Formation energy and Young's modulus of crystals that contain lead

Calculated with PBE+D3 in CP2K: formation energy and Young's modulus of 10 crystals that contain lead.

```
crystal     structure  formation energy (eV/atom)  Young's modulus (GPa)
Ca3PbO          Pm-3m                       −1.65                 108.41
SnPbCl6            R3                       −1.10                  12.81
Li4PbSe2I2     P4/mmm                       −1.10                  29.57
SnPbBr6            R3                       −0.96                  15.11
Al2GePbI2        P3m1                       −0.24                  25.34
HgPbSe2           R3m                       −0.19                  11.88
Ag2PbAsI         P3m1                       −0.16                  18.89
Ge5Pb            C2/m                        0.14                  72.40
SiPb3            P3m1                        0.42                  27.49
GePb3C2          Imm2                        1.18                  79.89
```

- The formation energy ranges from −1.65 eV/atom for Ca3PbO to 1.18 eV/atom for GePb3C2.
- In this table, Young's modulus and formation energy show no clear relation.
- Averaged over the 3 crystals that contain germanium, the formation energy comes to 0.36 eV/atom. Over the others it comes to −0.68 eV/atom.